The following table gives calculated band gaps for 11 crystals of space group Amm2. The calculations used PW91 and were carried out in ABINIT. Structural relaxation was done separately, with PBE, ahead of the calculations reported here. Note for newcomers: the mean atomic mass column comes from the chemical formula, not from the calculations.

| crystal | band gap (eV) | mean atomic mass (u) |
|---|---|---|
| SrZrO3 | 3.44 | 45.4 |
| SiC7 | 1.77 | 14.0 |
| Al3GaAs3P | 1.21 | 50.8 |
| GeC7 | 1.07 | 19.6 |
| Al3GaSbAs2P | 0.64 | 56.7 |
| Al3GaSb3P | 0.20 | 68.4 |
| Ta2NbCN2 | 0.00 | 82.5 |
| Nb3CN2 | 0.00 | 53.1 |
| Ta3CN2 | 0.00 | 97.1 |
| TiWSi4 | 0.00 | 57.3 |
| HfWSi4 | 0.00 | 79.1 |

Averaged over the 3 crystals that contain nitrogen, the band gap is 0.00 eV, compared with 1.04 eV for the remaining crystals. In most rows, a higher mean atomic mass is paired with a smaller band gap. Treat this as a tendency, not a rule. A counterexample: Al3GaSb3P (mean atomic mass 68.4 u, band gap 0.20 eV) and Nb3CN2 (mean atomic mass 53.1 u, band gap 0.00 eV). The mean atomic mass of Al3GaSb3P is higher, yet its band gap is larger.

Be aware that PW91 tends to give band gaps smaller than the measured values.